# Bulk modulus and Poisson's ratio in crystals that contain tin

The table holds calculated bulk modulus and Poisson's ratio. It covers 17 crystals that contain tin. The calculations used MACE-MPA-0 in MACE.

| crystal | bulk modulus (GPa) | Poisson's ratio |
|---|---|---|
| InNi6Sn (P4/mmm) | 160.5 | 0.297 |
| CdSn2O5 (Cmcm) | 130.0 | 0.376 |
| CoAuSn8 (C222) | 56.0 | 0.358 |
| SnO2 (I-42d) | 22.2 | 0.316 |
| Ni4Ag2Au3Sn3 (P-3m1) | 111.6 | 0.428 |
| TiSi2SnO8 (Pmmm) | 214.4 | 0.261 |
| Sn4Se3S5 (R3m) | 34.5 | 0.233 |
| ZnCdSn2O4 (Pm) | 52.8 | 0.368 |
| Y4Pt4GeSn3 (P-43m) | 62.0 | 0.362 |
| Si2SnS3O3 (P1) | 33.0 | 0.262 |
| Nb6InSn (Pm-3) | 122.2 | 0.283 |
| BaSrTiSnO6 (F-43m) | 150.4 | 0.242 |
| AuSnAs (C2) | 38.3 | 0.346 |
| Ca2SnO4 (Pbam) | 118.5 | 0.281 |
| TiPtSn2Se8 (C2/m) | 28.1 | 0.290 |
| SnSiO3 (cubic perovskite) | 185.0 | 0.347 |
| Ba4TiSn3O12 (Im-3m) | 139.1 | 0.242 |

No consistent relation between the bulk modulus and the Poisson's ratio appears in this set. Some of these crystals exist only as calculations. Whether all of them can be made is not shown here.